**Crystals that contain oxygen compared by maximum zone-centre phonon frequency without LO shift, effective electron mass and minimum optical phonon frequency**

For 19 crystals that contain oxygen, the table gives the maximum zone-centre phonon frequency without LO shift, effective electron mass and minimum optical phonon frequency as calculated with PBE in VASP 6.6.1.

| crystal | structure | max. phonon at Γ, no LO shift (cm⁻¹) | electron mass (mₑ) | min. optical phonon at Γ (cm⁻¹) |
|---|---|---|---|---|
| NaLaHf2O6 | Amm2 | 772 | 1.00 | -45.0 |
| Ba3Nb2ZnO9 | P-3m1 | 756 | 0.92 | 85.8 |
| LaClO | P4/nmm | 448 | 0.89 | 100.6 |
| Li3SbO4 | P-43m | 740 | 0.80 | -189.2 |
| LiLuO2 | R-3m | 499 | 0.78 | 72.3 |
| NaLiSO4 | P6_3 | 1160 | 0.61 | -88.1 |
| CsClO4 | F-43m | 1013 | 0.57 | 22.9 |
| CdCO3 | R-3c | 1354 | 0.56 | 94.9 |
| CsLuS2O8 | C2/m | 1210 | 0.55 | -53.3 |
| SrCaHf2O6 | P4/mmm | 801 | 0.50 | -131.4 |
| Li2TaNbO6 | P4/m | 857 | 0.46 | -218.4 |
| KCdCO3F | P-6m2 | 1415 | 0.41 | -233.3 |
| KLiTa2O6 | Cmmm | 891 | 0.41 | -208.9 |
| MgHfO3 | R3m | 673 | 0.40 | -66.6 |
| ScTaPb2O6 | Pmm2 | 721 | 0.35 | -76.8 |
| AlInO3 | R32 | 651 | 0.25 | 142.9 |
| GeSnO4 | Pmn2_1 | 743 | 0.17 | 114.0 |
| ZnIn2O4 | spinel | 556 | 0.17 | 76.2 |
| In2O3 | Pbcn | 577 | 0.12 | 91.3 |

The effective electron mass ranges from 0.12 mₑ for In2O3 to 1.00 mₑ for NaLaHf2O6. Across the table, the maximum zone-centre phonon frequency without LO shift and the effective electron mass vary without a clear pattern between them. The maximum zone-centre phonon frequency without LO shift hardly separates Li3SbO4 (740 cm⁻¹) from GeSnO4 (743 cm⁻¹), but the effective electron mass does, with 0.80 mₑ against 0.17 mₑ. On average, the effective electron mass is 0.18 mₑ for the 3 crystals that contain indium and 0.59 mₑ for the others.

A negative value in this phonon table stands for an imaginary frequency, and an imaginary frequency means the structure is not stable in this form.